In this section I turn to 18 point defects in crystals that contain arsenic. Their distance to the site's neighbours and change in volume per atom, as listed below, come from calculations with PBEsol that I carried out in Quantum ESPRESSO.

\begin{tabular}{lrrrr}
\hline
crystal & crystal structure & defect & mean distance to neighbours (Å) & change in volume (\%) \\
\hline
In5SbAs4 & I-4m2 & 10\% Sn & 2.67 & 1.5 \\
Ca2AuAs & Immm & 6.25\% Na, −3\% biaxial strain in the (110) plane & 3.24 & -0.5 \\
TaNb3Sb2As2 & Pmm2 & 8.33\% W & 2.71 & -0.5 \\
K3As & P6\_3/mmc & 16.7\% Ca & 3.62 & -1.6 \\
BaFe2AsP & I4mm & K-doped, cell of 25 atoms & 3.60 & -0.2 \\
Cu2AuAsS4 & P-42m & Ge-doped, cell of 32 atoms & 2.28 & -0.9 \\
GaIn2As3 & I-4m2 & 25\% Sn & 2.66 & 2.4 \\
TaAs2 & C2/m & 25\% Nb & 2.84 & 0.1 \\
In6As5N & P31m & Ga-doped, cell of 36 atoms & 1.97 & -1.3 \\
Mg2AsCl & P3m1 & Te-doped, −1.2\% biaxial strain in the (0001) plane, cell of 36 atoms & 2.67 & 2.1 \\
In2AsP & Cm & 11.1\% Se, −1.5\% biaxial strain in the (10-10) plane & 2.72 & 1.3 \\
LaAs & rock salt & 25\% Sn & 3.10 & 4.4 \\
Al3Sb2As & P3m1 & 12.5\% Ge & 2.46 & -1.9 \\
CrAsBr & R3m & 6.25\% Si & 2.40 & 0.4 \\
Ga2SbAs & R3m & 25\% Si & 2.51 & -0.6 \\
Rh2As & antifluorite & Sb-doped, cell of 24 atoms & 2.56 & 2.1 \\
GaIn4As3P2 & R3m & 16.7\% Te & 2.87 & 3.4 \\
Al2Ga2Sb3As & R3m & 16.7\% Sn & 2.68 & 0.1 \\
\hline
\end{tabular}

I can see no clear relation between change in volume per atom and distance to the site's neighbours in this table. Among the crystals that contain phosphorus, of which there are 3, the distance to the site's neighbours averages 3.06 Å, while among the rest it averages 2.69 Å.